### Density and minimum direct gap of crystals of two elements

We calculate the density and minimum direct gap of 11 crystals of two elements with AM05, running SIESTA 5.4.2, and collect the results in this table. The formula alone fixes the mean atomic mass, so this column is not a calculated result.

<table>
<tr><th>crystal</th><th>density (g/cm³)</th><th>minimum direct gap (eV)</th><th>mean atomic mass (u)</th></tr>
<tr><td>HfO2 (P4_2/nmc)</td><td>10.650</td><td>4.676</td><td>70.2</td></tr>
<tr><td>Al2O3 (C2/m)</td><td>3.570</td><td>4.739</td><td>20.4</td></tr>
<tr><td>SiGe3 (P-4m2)</td><td>4.511</td><td>0.601</td><td>61.5</td></tr>
<tr><td>ZrC (P6_3mc)</td><td>5.357</td><td>0.659</td><td>51.6</td></tr>
<tr><td>Si3N4 (P6_3/m)</td><td>3.150</td><td>4.255</td><td>20.0</td></tr>
<tr><td>SiO2 (P1)</td><td>1.964</td><td>6.075</td><td>20.0</td></tr>
<tr><td>ZrO2 (Pca2_1)</td><td>6.039</td><td>3.882</td><td>41.1</td></tr>
<tr><td>GaP (wurtzite)</td><td>4.079</td><td>1.308</td><td>50.3</td></tr>
<tr><td>ZnS (P6_3mc)</td><td>4.208</td><td>2.470</td><td>48.7</td></tr>
<tr><td>AlN (rock salt)</td><td>4.086</td><td>5.696</td><td>20.5</td></tr>
<tr><td>HfO2 (P2_1/c)</td><td>10.238</td><td>4.010</td><td>70.2</td></tr>
</table>

A higher mean atomic mass generally goes with a higher density in this table. The tendency does not hold for SiGe3 and ZrO2. Although SiGe3 has a higher mean atomic mass (61.5 u, against 41.1 u for ZrO2), its density of 4.511 g/cm³ is lower than the 6.039 g/cm³ of ZrO2. Density equals mean atomic mass over volume per atom. The mean atomic mass is higher for SiGe3, but its volume per atom of 22.6 Å³ exceeds the 11.3 Å³ of ZrO2, so SiGe3 has the lower density. At 10.650 g/cm³, the density of HfO2 (P4_2/nmc) is the highest in the table. SiO2 sits at the other end with 1.964 g/cm³.